The table below gives calculated band gap, mean nearest-neighbour distance, electron affinity and ionisation energy for 10 films with (100) faces, obtained with PBE as implemented in the unnamed plane-wave code.

```
crystal        crystal structure    film  band gap (eV)  mean nearest-neighbour distance (Å)  electron affinity (eV)  ionisation energy (eV)
SnSiO4(100)                  I-4  10.5 Å          2.496                                1.702                    5.47                    7.96
HfO2(100)                 Pca2_1  13.2 Å          4.163                                2.022                    2.84                    7.01
TaVO5(100)                Pmn2_1   7.5 Å          2.007                                1.754                    4.83                    6.84
Al2O3(100)                  C2/m  17.4 Å          4.271                                1.800                    2.56                    6.83
HfTiO4(100)                 C2/m   6.1 Å          2.038                                1.912                    3.59                    5.63
Al4GaP5(100)                Imm2   5.8 Å          0.456                                2.355                    5.10                    5.55
GaIn4Sb5(100)              I-4m2   7.0 Å          0.255                                2.819                    4.31                    4.56
SnPb4S5(100)              I4/mmm   8.5 Å          1.206                                2.737                    3.30                    4.51
La4Se3N2(100)               Pnnm  10.8 Å          0.860                                2.585                    3.45                    4.31
Y2ScInN4(100)              I-4m2   7.2 Å          1.063                                2.302                    2.62                    3.68
```

Crystals with a larger band gap generally have a smaller mean nearest-neighbour distance, although the pattern is not without exceptions. One counter-example is HfO2(100), whose band gap of 4.163 eV is larger than the 2.007 eV of TaVO5(100). Even so, its mean nearest-neighbour distance is larger, at 2.022 Å compared with 1.754 Å. Likewise, Al2O3(100) has a larger band gap than SnSiO4(100) (4.271 eV versus 2.496 eV), whilst its mean nearest-neighbour distance is larger (1.800 Å versus 1.702 Å). The 5 crystals that contain oxygen have a mean band gap of 2.995 eV. For the remaining entries the mean is 0.768 eV.